# Crystals of three elements: Fermi velocity and net spin moment per atom

The following table holds calculated Fermi velocity and net spin moment per atom for 12 crystals of three elements. FLEUR MaX-R8.1 was used with PBEsol for all of them.

```
crystal     structure  mean Fermi velocity (×10⁵ m/s)  net moment per atom (μB)
MnPdSb   half-Heusler                            7.89                      1.35
CoNiPd           I4mm                            1.90                      0.94
GaCuO2          P-6m2                            2.52                      0.00
ZnCo2Ni        P4/mmm                            2.39                      0.87
FeCoO2         P4/mmm                            1.45                      1.73
TaCrC2         P4/mmm                            3.08                      0.49
Ta2CoRu        P4/mmm                            2.82                      0.29
CoNiRu2          P3m1                            3.07                      0.45
Co2RhIr          R-3m                            3.54                      0.88
LiTbPb   half-Heusler                            0.25                      1.97
MnGaRh2       Heusler                            2.18                      1.02
NaNiO2           R-3m                            1.36                      0.25
```

LiTbPb has the largest net spin moment per atom, with 1.97 μB. GaCuO2 has the smallest, with 0.00 μB. There is no clear link between the Fermi velocity and the net spin moment per atom in this set.